# Crystals with the Heusler structure: transverse speed of sound and lattice parameter a

For 8 crystals with the Heusler structure, transverse speed of sound and lattice parameter a were calculated with PET-OMAD-S using UPET and are tabulated below.

| crystal | transverse speed of sound (km/s) | a (Å) |
|---|---|---|
| ScNi2Sn | 2.6 | 6.1734 |
| ZrAlNi2 | 2.3 | 6.0545 |
| HfAlNi2 | 2.2 | 6.0247 |
| TiAlNi2 | 3.2 | 5.8281 |
| LuPd2Pb | 1.4 | 6.7209 |
| Al2NiCu | 2.8 | 5.8055 |
| YAlAg2 | 1.5 | 6.7379 |
| HfGaNi2 | 1.8 | 6.0055 |

Crystals with a larger lattice parameter a mostly have a lower transverse speed of sound. The trend does not hold for ScNi2Sn and HfGaNi2. ScNi2Sn has the larger lattice parameter a, 6.1734 Å against 6.0055 Å, but its transverse speed of sound is higher, 2.6 km/s against 1.8 km/s. Of all entries, YAlAg2 has the largest lattice parameter a and Al2NiCu the smallest lattice parameter a, at 6.7379 Å and 5.8055 Å.